# Table of electron affinity, minimum direct gap and ionisation energy for films that contain titanium

For 8 films that contain titanium, the electron affinity, minimum direct gap and ionisation energy were calculated with HSEsol in VASP 6.6.1 and collected in the table below. The geometries used here came from an earlier relaxation with PBEsol.

| crystal | crystal structure | film | electron affinity (eV) | minimum direct gap (eV) | ionisation energy (eV) |
|---|---|---|---|---|---|
| MgHfTiO5(100) | C2/m | 10.0 Å | 4.29 | 4.2 | 8.46 |
| TiSiO4(100) | Cmmm | 9.4 Å | 6.50 | 2.2 | 8.67 |
| HfTiO4(010) | P2_12_12 | 5.1 Å | 3.29 | 4.6 | 7.87 |
| TiO2(10-11) | P6_222 | 3.9 Å | 4.34 | 4.2 | 8.58 |
| TiSiC2(11-20) | P3m1 | 4.9 Å | 3.48 | 1.3 | 4.69 |
| TiSiN2O(010) | Cc | 8.7 Å | 2.97 | 3.0 | 5.98 |
| Sr2TiO4(001) | I4/mmm | 12.5 Å | 1.62 | 3.6 | 5.13 |
| Ti4SeO7(100) | – | 12 Å, Se at the surface | 4.96 | 2.5 | 7.17 |

No crystal in the table exceeded TiSiO4(100) in electron affinity, which came to 6.50 eV, and none fell below Sr2TiO4(001), at 1.62 eV. Crystals with a larger electron affinity tended to have a higher ionisation energy as well. An exception was TiSiC2(11-20): its electron affinity of 3.48 eV was larger than the 2.97 eV of TiSiN2O(010), yet its ionisation energy, 4.69 eV, was lower than that of TiSiN2O(010), 5.98 eV.